### Calculated elastic constant C12 and elastic constant C44 for crystals of space group I-4m2 that contain sulfur

The elastic constant C12 and elastic constant C44 given below for 11 crystals of space group I-4m2 that contain sulfur come from calculations with Stillinger-Weber in LAMMPS.

| crystal | C12 (GPa) | C44 (GPa) |
|---|---|---|
| Cd5Se2S3 | 26.5 | 41.67 |
| ZnCd2Se2S | 29.9 | 34.86 |
| Cd3Hg2SeS4 | 31.3 | 35.79 |
| Hg5Se4S | 35.6 | 23.86 |
| Hg3TeS2 | 40.7 | 24.01 |
| CdHg4S5 | 40.9 | 32.14 |
| Hg7Se2S5 | 41.5 | 27.17 |
| Zn2CdS3 | 44.4 | 27.57 |
| ZnHg2SeS2 | 45.5 | 17.58 |
| ZnHg2S3 | 49.9 | 20.33 |
| Zn2HgS3 | 53.5 | 20.86 |

On the whole, crystals with a higher elastic constant C12 tend to have a lower elastic constant C44, although the trend is not without exceptions. Zn2CdS3 and Hg5Se4S go against this tendency: with an elastic constant C12 of 44.4 GPa, Zn2CdS3 exceeds Hg5Se4S (35.6 GPa) in this respect, yet its elastic constant C44, 27.57 GPa, is higher than that of Hg5Se4S, 23.86 GPa. A further case is Zn2HgS3 compared with ZnHg2SeS2: the elastic constant C12 of Zn2HgS3 is higher (53.5 GPa against 45.5 GPa), and still its elastic constant C44 of 20.86 GPa is higher than the 17.58 GPa found for ZnHg2SeS2. Averaged over the 5 crystals that contain cadmium, the elastic constant C44 is 34.41 GPa, whereas the remaining crystals average 22.30 GPa. The highest elastic constant C44 in the table belongs to Cd5Se2S3, at 41.67 GPa, while ZnHg2SeS2 has the lowest, at 17.58 GPa.